Calculations with PBE0@PBE in GPAW provide the minimum direct gap, electron affinity and ionisation energy of 14 films that contain indium, which are set out in the table below. The crystal structures used in these calculations had previously been relaxed with PBEsol.

| crystal | crystal structure | film | minimum direct gap (eV) | electron affinity (eV) | ionisation energy (eV) |
|---|---|---|---|---|---|
| NaInTe2(101) | I4/mcm | 5.4 Å | 2.80 | 2.5 | 4.99 |
| InI(010) | Cmcm | 12.5 Å | 2.61 | 2.7 | 5.12 |
| AlIn2SbP2(100) | Imm2 | 10.5 Å | 2.29 | 3.7 | 5.63 |
| AlInAs2(11-20) | R3m | 6.2 Å | 1.76 | 4.3 | 5.85 |
| InP(110) | zinc blende | 6.2 Å | 2.43 | 4.1 | 5.93 |
| AlInP2(11-20) | R3m | 8.0 Å | 3.12 | 3.5 | 6.30 |
| InAlN2(11-20) | P3m1 | 6.6 Å | 2.87 | 3.7 | 6.58 |
| LiInO2(11-20) | R-3m | 4.8 Å | 3.58 | 3.3 | 6.72 |
| In2S3(0001) | R-3c | 5.9 Å | 3.00 | 3.9 | 6.86 |
| In2Se3(110) | Imm2 | 7.7 Å | 2.98 | 3.9 | 6.90 |
| AlInS3(11-20) | R3c | 12.6 Å | 2.73 | 4.4 | 7.16 |
| In2O3(0001) | R-3c | 4.9 Å | 3.40 | 3.8 | 7.17 |
| AlGaInN3(001) | P2_1 | 9.8 Å | 3.49 | 3.9 | 7.35 |
| AlInO3(100) | C2/m | 12.6 Å | 4.90 | 3.4 | 8.22 |

The largest minimum direct gap in the table is found for AlInO3(100), namely 4.90 eV, and the smallest for AlInAs2(11-20), namely 1.76 eV. In most cases, a crystal whose ionisation energy is higher than that of another also has the larger minimum direct gap of the two, though some pairs depart from this pattern. AlInS3(11-20) runs against this tendency: its ionisation energy of 7.16 eV is higher than that of AlInP2(11-20) (6.30 eV), yet its minimum direct gap, 2.73 eV, is smaller than the 3.12 eV found for AlInP2(11-20).